The table below lists the shear modulus and Debye temperature of 10 crystals that contain bismuth, all calculated with PET-OMat-S in UPET.

| crystal | structure | shear modulus (GPa) | elastic Debye temperature (K) |
|---|---|---|---|
| Li4Ag2BiSb | P-4m2 | 12 | 177.11 |
| CuAgSnBi | Pmm2 | 13 | 140.27 |
| CsBi2 | cubic Laves | 14 | 129.69 |
| ThBi | CsCl type | 22 | 144.00 |
| Pt2Bi3P | P2_1 | 25 | 168.46 |
| AlNiPdBi | Pmn2_1 | 29 | 226.04 |
| LaPtBi | half-Heusler | 35 | 197.13 |
| K3VBi2O9 | P4/mmm | 68 | 467.81 |
| TaNbGe2BiSb | Imm2 | 68 | 313.30 |
| Ta3NbGe4Bi2Sb2 | I4mm | 70 | 307.33 |

In these crystals, a higher Debye temperature generally goes along with a higher shear modulus. The trend does not hold for every pair. For Li4Ag2BiSb the Debye temperature is 177.11 K, higher than the 129.69 K of CsBi2, but the shear modulus of Li4Ag2BiSb is 12 GPa, which is lower than the 14 GPa found for CsBi2. The 3 crystals that contain antimony have a mean shear modulus of 50 GPa, while the mean for the remaining crystals is 29 GPa. At 70 GPa, the shear modulus of Ta3NbGe4Bi2Sb2 is highest among these crystals, and at 12 GPa, that of Li4Ag2BiSb is lowest.